**The minimum direct gap and mean nearest-neighbour distance of single layers that contain selenium**

The table below lists the minimum direct gap and mean nearest-neighbour distance of 9 single layers that contain selenium, all calculated with revPBE in GPAW 26.7.0.

| crystal | minimum direct gap (eV) | mean nearest-neighbour distance (Å) |
|---|---|---|
| ZnAl2Se4 | 1.20 | 2.4306 |
| PtSe2 | 1.48 | 2.5405 |
| WMoSe4 | 1.41 | 2.5522 |
| HfSe2 | 1.55 | 2.7030 |
| SnSeS | 0.59 | 2.7100 |
| ZrSe2 | 1.17 | 2.7157 |
| ScInTeSe2 | 0.94 | 2.7958 |
| Sc2Te2Se | 1.14 | 2.8589 |
| ScBiTeSe2 | 0.83 | 2.8739 |

There is a tendency, rather than a strict rule, for a larger minimum direct gap to accompany a smaller mean nearest-neighbour distance. The trend does not hold for HfSe2 and ZnAl2Se4. Although the minimum direct gap of HfSe2 is larger (1.55 eV against 1.20 eV), its mean nearest-neighbour distance of 2.7030 Å is larger than the 2.4306 Å of ZnAl2Se4. The tendency fails too for Sc2Te2Se relative to SnSeS. The minimum direct gap of Sc2Te2Se is larger (1.14 eV and 0.59 eV respectively), but its mean nearest-neighbour distance is larger (2.8589 Å and 2.7100 Å respectively). The minimum direct gap ranges from 0.59 eV for SnSeS up to 1.55 eV for HfSe2.